Calculated electron affinity, ionisation energy and band gap of films with (001) faces that contain oxygen

The table lists 9 films with (001) faces that contain oxygen together with their electron affinity, ionisation energy and band gap. All values were calculated with LDA in GPAW. The geometries used here come from an earlier relaxation with PBEsol.

```
crystal      crystal structure    film  electron affinity (eV)  ionisation energy (eV)  band gap (eV)
GeO2(001)               rutile   7.2 Å                     6.8                     7.3            0.5
GeSnO4(001)             P2_1/c  10.2 Å                     6.6                     7.4            0.8
TiO2(001)               rutile   7.4 Å                     4.6                     6.0            1.4
AlGaO3(001)               C2/m  11.1 Å                     5.1                     7.0            1.9
NaLaO2(001)           I4_1/amd  14.2 Å                     1.4                     3.5            2.1
LiGaO2(001)           P4_12_12   4.8 Å                     3.8                     6.3            2.5
CaMgO4(001)             P2_1/c  10.3 Å                     1.9                     4.9            3.0
LiAlO2(001)           P4_12_12   9.4 Å                     2.8                     6.6            3.8
HfO2(001)               P2_1/c   5.2 Å                     3.3                     7.5            4.2
```

Compare any two crystals in the table. In most cases, the one with the larger band gap has the smaller electron affinity. An exception to the trend: HfO2(001) has a larger band gap than NaLaO2(001) (4.2 eV against 2.1 eV), but a larger electron affinity (3.3 eV against 1.4 eV).